Below, 18 crystals of space group P-6m2 are compared by their volume per atom and elastic constant C12, each calculated with MACE-MPA-0 as implemented in MACE.

```
crystal,volume per atom (Å³),C12 (GPa)
CoRe6Mo,14.6,226
GaNi3Bi,15.8,109
GaCo2Pt2Ge,13.9,268
Ti4SiGe,15.5,162
TiMo3N4,9.9,241
Y4P2S3,25.0,66
La2GaInNi8,15.6,94
ScGaIn2Te6,33.6,49
GaSb2P3,25.8,59
LiCo6Bi4,17.1,119
Na3BrCl2,25.1,14
ZnGa2GeO6,11.4,218
CaCdAsCl,29.0,50
Lu3YZr4Hf8,24.2,65
Th2Au3Pt,22.7,160
Na2LiSbO4,13.4,89
AlGaIn2Se6,25.2,68
NiAgRu6,13.8,194
```

The elastic constant C12 and the volume per atom tend to run counter to each other, with a higher elastic constant C12 generally accompanied by a smaller volume per atom. Ti4SiGe does not fit this tendency: its elastic constant C12 is higher than that of Na2LiSbO4 (162 GPa against 89 GPa), yet its volume per atom is larger (15.5 Å³ against 13.4 Å³).

On average, the volume per atom comes to 13.6 Å³ for the 3 crystals that contain germanium and to 20.7 Å³ for the others. The largest volume per atom in the table belongs to ScGaIn2Te6 (33.6 Å³), and the smallest to TiMo3N4 (9.9 Å³).

As with any such study, the calculations do not show which of these crystals can be made, and some of them have only ever existed on paper.